# Computed band gap, Young's modulus and elastic constant C44 of crystals that contain magnesium

The table holds calculated band gap, Young's modulus and elastic constant C44. It covers 10 crystals that contain magnesium. The method is PBEsol, and the program is VASP.

| crystal | band gap (eV) | Young's modulus (GPa) | C44 (GPa) |
|---|---|---|---|
| Mg5ZnS6 (P4/mmm) | 1.23 | 133.9 | 54 |
| Mg4Ta2S9 (P-3c1) | 0.99 | 47.2 | 8 |
| MgCd3Se3S (R3m) | 0.83 | 42.8 | 13 |
| MgSiSe3 (R-3) | 0.72 | 82.4 | 27 |
| Mg3TeSe2 (P-3m1) | 0.45 | 97.0 | 41 |
| MgPbTeSe (R3m) | 0.43 | 67.5 | 33 |
| MgScAu2 (Heusler) | 0.00 | 102.8 | 55 |
| Mg6HgO7 (I4/mmm) | 0.00 | 192.9 | 74 |
| MgSiAs2 (P3m1) | 0.00 | 30.7 | 14 |
| Mg2AuAs (Heusler) | 0.00 | 90.0 | 29 |

A higher Young's modulus tends to go with a higher elastic constant C44. Mg4Ta2S9 and MgSiAs2 run against this tendency. The Young's modulus of Mg4Ta2S9 is higher, at 47.2 GPa against 30.7 GPa. Yet its elastic constant C44 is lower, at 8 GPa against 14 GPa. The elastic constant C44 ranges from 8 GPa for Mg4Ta2S9 to 74 GPa for Mg6HgO7.